# Crystals of space group R-3m and their density of states near the Fermi level and Fermi velocity

The density of states near the Fermi level and Fermi velocity given below for 11 crystals of space group R-3m were obtained from r2SCAN calculations performed with the unnamed plane-wave code. Structural relaxation had been carried out with PBE before the present calculations.

| crystal | DOS within 0.2 eV of the Fermi level (states/eV per atom) | mean Fermi velocity (×10⁵ m/s) |
|---|---|---|
| Ni3Sn | 0.94 | 2.6 |
| FeNi3 | 0.94 | 3.4 |
| Co3Ir | 0.89 | 3.9 |
| CoRh | 1.04 | 4.2 |
| RuMoN2 | 0.73 | 4.4 |
| TaVC2 | 0.40 | 5.0 |
| TiMoN2 | 0.53 | 5.3 |
| NbMoN2 | 0.66 | 5.5 |
| TaMoN2 | 0.65 | 5.6 |
| Al2AsP | 0.28 | 7.1 |
| TaW3 | 0.34 | 7.6 |

In most cases, a crystal whose Fermi velocity is higher has a density of states near the Fermi level that is lower. NbMoN2 and TaVC2 provide a counterexample. The Fermi velocity of NbMoN2 is higher (5.5 ×10⁵ m/s against 5.0 ×10⁵ m/s), but the density of states near the Fermi level of NbMoN2 is higher (0.66 states/eV per atom against 0.40 states/eV per atom). Taking the 3 entries that contain tantalum separately, we obtain a mean Fermi velocity of 6.1 ×10⁵ m/s, against 4.5 ×10⁵ m/s for the rest of the table.